# Overview of the calculated density and volume per atom of crystals that contain nitrogen

For 6 crystals that contain nitrogen, the density and volume per atom were calculated with PET-OMat-S+D3(BJ) using UPET, and the results are given in the table. The mean atomic mass is not a result of the calculations but follows directly from the chemical formula.

```
crystal,density (g/cm³),volume per atom (Å³),mean atomic mass (u)
AlIn2N3 (P-3m1),7.4,11.2,49.77
ScAlGa2In2N6 (P1),5.6,13.0,43.76
Y2Sc2AlGaN6 (C2),5.3,11.7,37.37
HfSi4GeN8 (Pm),4.8,11.8,33.97
Si5GeN8 (R-3m),4.5,8.5,23.22
AlN (P4_2/mnm),3.1,10.8,20.49
```

Ordering the table by density reproduces the order by mean atomic mass exactly. Values of the density range from 3.1 g/cm³ for AlN to 7.4 g/cm³ for AlIn2N3.